## Crystals that contain strontium: calculated density of states near the Fermi level, net spin moment per atom and degree of spin polarisation near the Fermi level

For 14 crystals that contain strontium, the table gives the density of states near the Fermi level, net spin moment per atom and degree of spin polarisation near the Fermi level as we calculate them with PBEsol, using SIESTA 5.4.2.

| crystal | structure | DOS within 0.2 eV of the Fermi level (states/eV per atom) | net moment per atom (μB) | degree of spin polarisation (%) |
|---|---|---|---|---|
| Sr2RuSnO6 | P4/mmm | 0.42 | 0.027 | 7.5 |
| SrCaTaFeO6 | F-43m | 0.24 | 0.456 | 7.6 |
| Sr2CrFeSe6 | Fm-3m | 0.91 | 0.641 | 18.0 |
| SrCo2P2 | I4/mmm | 0.75 | 0.121 | 24.7 |
| SrCo2As2 | I4/mmm | 0.71 | 0.186 | 26.9 |
| Sr2FeCuO6 | Fm-3m | 0.46 | 0.368 | 39.3 |
| Sr2MgReO6 | I4/m | 0.42 | 0.086 | 54.7 |
| Sr2NiReO6 | I4/m | 0.53 | 0.102 | 59.3 |
| SrTiFe2O6 | R32 | 0.47 | 0.615 | 59.9 |
| Sr2MnAlO6 | P4/mmm | 0.56 | 0.229 | 64.8 |
| SrCaFeBiO6 | F-43m | 0.21 | 0.292 | 83.4 |
| Sr2VO4 | I4/mmm | 0.32 | 0.117 | 83.4 |
| Sr2FeBiO6 | Fm-3m | 0.17 | 0.295 | 90.9 |
| Sr2CrO4 | I4/mmm | 0.37 | 0.281 | 91.4 |

We find no clear link between degree of spin polarisation near the Fermi level and net spin moment per atom here. The degree of spin polarisation near the Fermi level of Sr2RuSnO6 is 7.5 % and that of SrCaTaFeO6 is 7.6 %, almost the same, yet the net spin moment per atom differs clearly, 0.027 μB against 0.456 μB. Sr2RuSnO6 gives the smallest net spin moment per atom we find in this table, 0.027 μB, while Sr2CrFeSe6 gives the largest net spin moment per atom, 0.641 μB. The 6 crystals that contain iron have a mean net spin moment per atom of 0.445 μB, the others one of 0.144 μB. Calculations like these cannot tell whether every listed crystal can be made, and some exist only on paper.